### Computed mean nearest-neighbour distance and formation energy of selected crystals of space group P3m1

This table holds calculated mean nearest-neighbour distance and formation energy for 8 crystals of space group P3m1. The calculations were done in VASP 6.6.1 at the PBEsol level. One column, the mean atomic mass, comes from the formula rather than from the calculations.

```
crystal,mean nearest-neighbour distance (Å),mean atomic mass (u),formation energy (eV/atom)
NaCu4SeS3,2.32,50.3,-0.390
TaNbVC3,2.16,60.1,-0.581
Ga3InB2As6,2.28,66.3,0.042
Ni5Pt3Si2Ge2,2.37,90.0,-0.444
AlGa3Sb4,2.65,90.4,-0.105
Zn3HgTe3S,2.55,101.4,-0.350
MnNiPt,2.51,102.9,0.005
Ge3Sn5Pb4,2.76,136.7,0.200
```

In most cases, the crystals with a higher mean atomic mass are also those with a larger mean nearest-neighbour distance. The tendency does not hold for MnNiPt and AlGa3Sb4. With 102.9 u against 90.4 u, MnNiPt has the higher mean atomic mass, but with 2.51 Å against 2.65 Å, its mean nearest-neighbour distance is smaller. Of the crystals in the table, Ge3Sn5Pb4 has the largest mean nearest-neighbour distance (2.76 Å) and TaNbVC3 the smallest (2.16 Å).